### Calculated formation energy and volume per atom of crystals that contain tantalum

Each of the 7 crystals that contain tantalum below was calculated with SevenNet-l3i5 in SevenNet, and the table gives the resulting formation energy and volume per atom.

| crystal | formation energy (eV/atom) | volume per atom (Å³) |
|---|---|---|
| TaNbC2 (R-3m) | -0.5816 | 11.348 |
| Sc2TaNbO8 (P1) | -3.0606 | 11.363 |
| TaSiGe (F222) | -0.3247 | 15.731 |
| TaSi2 (P6_422) | -0.4729 | 14.687 |
| BaCa2Ta3O9 (P-3m1) | -2.7988 | 13.450 |
| TaNbSe5 (P2/m) | -0.4305 | 29.189 |
| Ti3TaSi4 (Pmmm) | -0.4543 | 15.124 |

Of the crystals in the table, TaNbSe5 has the largest volume per atom, 29.189 Å³, and TaNbC2 the smallest, 11.348 Å³. Sorting by formation energy roughly sorts by volume per atom as well, in the same direction. Compare TaNbC2 and Sc2TaNbO8: the formation energy is -0.5816 eV/atom for TaNbC2 and -3.0606 eV/atom for Sc2TaNbO8, while the volume per atom is 11.348 Å³ and 11.363 Å³. So here the higher formation energy goes with the smaller volume per atom.